The table lists the maximum zone-centre phonon frequency without LO shift, density and volume per atom of 13 crystals that contain arsenic, calculated with r2SCAN in the unnamed code.

```json
[
  {"crystal": "Tl3AsSe3", "structure": "R3m", "max. phonon at Γ, no LO shift (cm⁻¹)": 242.7, "density (g/cm³)": 7.279, "volume per atom (Å³)": 30.145},
  {"crystal": "SrAuAs", "structure": "P6_3/mmc", "max. phonon at Γ, no LO shift (cm⁻¹)": 157.3, "density (g/cm³)": 8.030, "volume per atom (Å³)": 24.781},
  {"crystal": "InBAs2", "structure": "R3m", "max. phonon at Γ, no LO shift (cm⁻¹)": 634.5, "density (g/cm³)": 5.502, "volume per atom (Å³)": 20.787},
  {"crystal": "Ga7Sb6As", "structure": "R3m", "max. phonon at Γ, no LO shift (cm⁻¹)": 251.2, "density (g/cm³)": 5.485, "volume per atom (Å³)": 27.971},
  {"crystal": "Ga3InBAs5", "structure": "R3m", "max. phonon at Γ, no LO shift (cm⁻¹)": 632.8, "density (g/cm³)": 5.341, "volume per atom (Å³)": 22.056},
  {"crystal": "AlGaIn2AsP3", "structure": "Pmm2", "max. phonon at Γ, no LO shift (cm⁻¹)": 393.5, "density (g/cm³)": 4.357, "volume per atom (Å³)": 23.541},
  {"crystal": "AsO2", "structure": "C2/c", "max. phonon at Γ, no LO shift (cm⁻¹)": 819.5, "density (g/cm³)": 5.669, "volume per atom (Å³)": 10.439},
  {"crystal": "GaBAs2", "structure": "R3m", "max. phonon at Γ, no LO shift (cm⁻¹)": 645.4, "density (g/cm³)": 5.278, "volume per atom (Å³)": 18.121},
  {"crystal": "GaAs2N3", "structure": "P3m1", "max. phonon at Γ, no LO shift (cm⁻¹)": 835.5, "density (g/cm³)": 4.431, "volume per atom (Å³)": 16.337},
  {"crystal": "Al7Sb6As", "structure": "R3m", "max. phonon at Γ, no LO shift (cm⁻¹)": 358.5, "density (g/cm³)": 4.138, "volume per atom (Å³)": 28.502},
  {"crystal": "In7Sb6As", "structure": "R3m", "max. phonon at Γ, no LO shift (cm⁻¹)": 207.0, "density (g/cm³)": 5.573, "volume per atom (Å³)": 34.250},
  {"crystal": "Ga4SbAsP2", "structure": "R3m", "max. phonon at Γ, no LO shift (cm⁻¹)": 371.1, "density (g/cm³)": 4.872, "volume per atom (Å³)": 22.898},
  {"crystal": "Al3SbAs2", "structure": "P3m1", "max. phonon at Γ, no LO shift (cm⁻¹)": 374.1, "density (g/cm³)": 3.905, "volume per atom (Å³)": 24.987}
]
```

Of the crystals listed, GaAs2N3 had the highest maximum zone-centre phonon frequency without LO shift (835.5 cm⁻¹) and SrAuAs the lowest (157.3 cm⁻¹). The data showed a general tendency for the volume per atom to be smaller where the maximum zone-centre phonon frequency without LO shift was higher. The tendency did not hold for Al7Sb6As compared with SrAuAs: with a higher maximum zone-centre phonon frequency without LO shift (358.5 cm⁻¹ against 157.3 cm⁻¹), Al7Sb6As had a larger volume per atom, 28.502 Å³ against 24.781 Å³. For the 3 crystals that contain boron, the mean maximum zone-centre phonon frequency without LO shift came to 637.6 cm⁻¹. For the remaining crystals it came to 401.0 cm⁻¹.